Crystals that contain gallium, with calculated mean nearest-neighbour distance and density of states near the Fermi level

Calculated data: mean nearest-neighbour distance and density of states near the Fermi level of 10 crystals that contain gallium. Method: PBEsol. Program: GPAW.

```
crystal,structure,mean nearest-neighbour distance (Å),DOS within 0.2 eV of the Fermi level (states/eV per atom)
Cr3GaN,Pm-3m,2.049,1.00
Cr3Ga,Pm-3n,2.340,0.66
GaGe,zinc blende,2.479,0.58
GaCu2Bi,P-6m2,2.519,0.32
GaS,rock salt,2.593,0.42
Al2GaAs3,Immm,2.622,0.47
NaHfGa8,C2/m,2.689,0.34
NaMgGa2Ge2,P3m1,2.733,0.27
Al2Ga,P-3m1,2.853,0.39
AlGa3,P4/mmm,2.873,0.38
```

AlGa3 has the largest mean nearest-neighbour distance in the table, 2.873 Å. Cr3GaN has the smallest mean nearest-neighbour distance, 2.049 Å. A higher density of states near the Fermi level mostly goes with a smaller mean nearest-neighbour distance in this table. An example that breaks the trend is Al2Ga, whose density of states near the Fermi level of 0.39 states/eV per atom is higher than the 0.32 states/eV per atom of GaCu2Bi, but whose mean nearest-neighbour distance of 2.853 Å is larger than the 2.519 Å of GaCu2Bi.